In the following table, 10 crystals of space group Pna2_1 are compared by their effective hole mass and lattice parameter b, as calculated with r2SCAN in the unnamed plane-wave code.

```
crystal,hole mass (mₑ),b (Å)
MgGeAs2,0.245,8.38
Sc2O3,2.489,9.17
ScAlN2,1.741,6.76
MgGeP2,0.381,8.11
MgGeN2,0.599,6.61
ZnSiN2,1.176,6.25
MgGeSb2,0.164,9.02
ZnHgSe2,0.152,8.37
MnSiN2,1.361,6.44
MgSiN2,1.411,6.45
```

At 2.489 mₑ, Sc2O3 has the largest effective hole mass in the table, and ZnHgSe2, at 0.152 mₑ, has the smallest. Within this set, the effective hole mass does not follow the lattice parameter b in any recognizable way. Taken as a group, the 4 crystals that contain germanium average 0.347 mₑ in effective hole mass. The others average 1.388 mₑ.